Using the unnamed code and r2SCAN, the band gap, electron affinity and ionisation energy were calculated for 7 films with (11-20) faces, as listed in the table below. The crystal structures were relaxed with PBEsol before these calculations.

```
crystal             crystal structure    film  band gap (eV)  electron affinity (eV)  ionisation energy (eV)
Ga3AlAs4(11-20)                   R3m   6.0 Å          0.440                   4.874                     5.3
Zn3CdO4(11-20)                   P3m1   4.9 Å          1.675                   4.366                     6.0
Ga4SbAsP2(11-20)                  R3m  10.0 Å          0.848                   4.210                     5.1
MgSnAs2(11-20)                    R3m   4.3 Å          1.527                   4.108                     5.6
Cd2H2BrClO2(11-20)               P3m1   7.4 Å          3.436                   3.937                     7.4
GaInSb2(11-20)                   P3m1   4.5 Å          1.493                   3.748                     5.2
YScInN3(11-20)                   P3m1   6.6 Å          1.192                   2.690                     3.9
```

The largest band gap belongs to Cd2H2BrClO2(11-20), and the smallest to Ga3AlAs4(11-20). In general, where the band gap is larger, the ionisation energy is higher too, with some exceptions. It does not hold for YScInN3(11-20) and Ga3AlAs4(11-20). Here the crystal with the larger band gap, YScInN3(11-20) (1.192 eV against 0.440 eV), is also the one whose ionisation energy is lower (3.9 eV against 5.3 eV). For the 3 crystals that contain gallium, the mean band gap is 0.927 eV, while the other crystals average 1.958 eV.